## Calculated surface energy, mean nearest-neighbour distance and ionisation energy of films with (111) faces

This brief covers 7 films with (111) faces. Their surface energy, mean nearest-neighbour distance and ionisation energy, as listed in the table, were calculated with PBEsol in SIESTA 5.4.2.

| crystal | crystal structure | film | surface energy (J/m²) | mean nearest-neighbour distance (Å) | ionisation energy (eV) |
|---|---|---|---|---|---|
| Ba2Si(111) | antifluorite | 13.9 Å | 0.460 | 3.40 | 1.0 |
| Cs2TeCl6(111) | Fm-3m | 12.0 Å | 0.086 | 2.81 | 6.2 |
| Rb2SnCl6(111) | Fm-3m | 11.7 Å | 0.089 | 2.70 | 6.8 |
| Cs2TiCl6(111) | Fm-3m | 17.6 Å | 0.096 | 2.62 | 6.5 |
| PdSe2(111) | Pa-3 | 3.6 Å | 0.846 | 2.42 | 5.3 |
| CaF2(111) | fluorite | 15.7 Å | 0.492 | 2.34 | 7.9 |
| Li2O(111) | antifluorite | 10.7 Å | 0.697 | 2.00 | 3.8 |

The mean nearest-neighbour distance ranges from 2.00 Å for Li2O(111) to 3.40 Å for Ba2Si(111). Mean nearest-neighbour distance and surface energy broadly run against each other in this set, with a larger mean nearest-neighbour distance usually matched by a lower surface energy. The tendency does not hold for Ba2Si(111) compared with Rb2SnCl6(111). Although the mean nearest-neighbour distance of Ba2Si(111) is larger, 3.40 Å as opposed to 2.70 Å, its surface energy of 0.460 J/m² is higher than the 0.089 J/m² of Rb2SnCl6(111).